**Shear modulus, mean nearest-neighbour distance and density of states near the Fermi level of crystals of space group P3m1**

Below you'll find the shear modulus, mean nearest-neighbour distance and density of states near the Fermi level of 20 crystals of space group P3m1. Everything was calculated in GPAW at the PBEsol level.

```
crystal    shear modulus (GPa)  mean nearest-neighbour distance (Å)  DOS within 0.2 eV of the Fermi level (states/eV per atom)
Ga2SbAs                   33.2                                 2.52                                                        0.0
Ga2BSb3                   37.4                                 2.45                                                        0.0
Si3Sn                     42.6                                 2.42                                                        0.1
CdSnPbTe3                 20.0                                 3.08                                                        0.1
TiMo2SiC4                 58.0                                 1.97                                                        0.2
Al2GaNi2                  91.1                                 2.42                                                        0.3
AlCuAg                    38.8                                 2.60                                                        0.3
TaNbC                    125.3                                 2.18                                                        0.3
MgZnCdTe3                 15.3                                 2.70                                                        0.3
HfWC                     116.0                                 2.17                                                        0.4
TaVC                     128.6                                 2.08                                                        0.4
TiWN                     143.7                                 2.08                                                        0.4
VMo2SiC4                  61.0                                 1.96                                                        0.4
VSiC2                     92.8                                 1.90                                                        0.4
WMoC                     161.0                                 2.11                                                        0.5
TaWN                     102.5                                 2.13                                                        0.6
TaWSiC                   119.9                                 2.30                                                        0.6
K2Sn2TeC                  18.9                                 2.81                                                        0.8
TaNbMo                    64.9                                 2.75                                                        0.9
TiAl2Rh                   59.4                                 2.63                                                        1.0
```

The range of shear modulus runs from 15.3 GPa for MgZnCdTe3 up to 161.0 GPa for WMoC. Mean nearest-neighbour distance and shear modulus mostly pull in opposite directions in this table. It doesn't hold for TaNbC compared with VMo2SiC4. Its mean nearest-neighbour distance is larger (2.18 Å against 1.96 Å), yet its shear modulus, at 125.3 GPa, is higher than that of VMo2SiC4, at 61.0 GPa.